## Calculated longitudinal speed of sound and density in crystals that contain scandium

The table lists longitudinal speed of sound and density for 9 crystals that contain scandium. All values were calculated with PET-OMat-S+D3(BJ) in UPET 0.3.1.

```
crystal     structure  longitudinal speed of sound (km/s)  density (g/cm³)
ScInN2           Pmmn                                7.09              6.5
YScInN3          Cmcm                                7.14              6.3
Y2ScInN4         Cccm                                7.13              6.2
Y2ScInN4         Cmme                                7.12              6.2
Sc2InN3        I4/mmm                                7.84              5.8
ScAl2Ga2N5         P1                                8.81              5.4
Sc6Ga2InN9      P-31m                                8.06              5.4
ScAlN2           Pmmn                               10.28              4.2
ScAl5N6          C2/m                               11.15              4.2
```

In most pairs of crystals, the one with the higher longitudinal speed of sound has the lower density. The tendency fails for YScInN3 and Y2ScInN4 (Cmme). The longitudinal speed of sound is 7.14 km/s for YScInN3 and 7.12 km/s for Y2ScInN4 (Cmme). The density is 6.3 g/cm³ for YScInN3 and 6.2 g/cm³ for Y2ScInN4 (Cmme), so that of YScInN3 is higher.